**Computed refractive index, minimum direct gap and birefringence for crystals that contain lead**

In this section I turn to 6 crystals that contain lead. Their refractive index, minimum direct gap and birefringence, as listed below, come from calculations with PBEsol that I carried out in VASP.

```
crystal	structure	long-wavelength refractive index	minimum direct gap (eV)	birefringence, extraordinary less ordinary index
BaTi2PbO6	I4mm	2.6	2.01	-0.127
ZrTiPb2O6	I4/m	2.8	2.21	0.022
ZrTiPb2O6	Fm-3m	2.8	2.42	0.000
HfSnPb2O6	I4mm	2.4	2.65	-0.069
MoPbO4	I4_1/a	2.3	2.68	-0.107
SrPbF4	R-3m	1.7	4.90	-0.015
```

By and large, refractive index and minimum direct gap run against each other in this table. A counterexample: ZrTiPb2O6 (Fm-3m) (refractive index 2.8, minimum direct gap 2.42 eV) and BaTi2PbO6 (refractive index 2.6, minimum direct gap 2.01 eV). The refractive index of ZrTiPb2O6 (Fm-3m) is higher, yet its minimum direct gap is larger. Averaged over the 3 crystals that contain titanium, the minimum direct gap is 2.21 eV. For the remaining crystals the mean is 3.41 eV.